**Computed values of density, volume per atom and formation energy across crystals that contain indium**

This section reports calculated density, volume per atom and formation energy for 10 crystals that contain indium. All values were obtained with PBE+D3(BJ) as implemented in Quantum ESPRESSO.

```
crystal          density (g/cm³)  volume per atom (Å³)  formation energy (eV/atom)
InS (NiAs type)            5.494                22.195                     −0.4907
Ga3InSe4 (P3m1)            5.160                25.740                     −0.5192
InCuTe2 (P-4m2)            6.750                26.663                     −0.0515
In2Se3 (Imm2)              5.400                28.696                     −0.4835
InSe (P-6m2)               5.514                29.180                     −0.4784
Ga3InTe4 (P3m1)            5.530                31.316                     −0.2821
GaInTe2 (R3m)              5.683                32.121                     −0.2688
LiInI4 (P-3m1)             5.422                32.125                     −0.8641
GaInTe2 (P-6m2)            5.629                32.432                     −0.2714
In4I3Cl (P3m1)             4.918                36.945                     −0.6274
```

- A higher formation energy mostly goes together with a higher density in this table.
- The tendency does not hold for Ga3InSe4 and LiInI4: with −0.5192 eV/atom the formation energy of Ga3InSe4 is higher than the −0.8641 eV/atom of LiInI4, while the density of Ga3InSe4, 5.160 g/cm³, is lower than that of LiInI4, 5.422 g/cm³.
- The mean formation energy is −0.2185 eV/atom for the 4 crystals that contain tellurium and −0.5772 eV/atom for all other crystals in the table.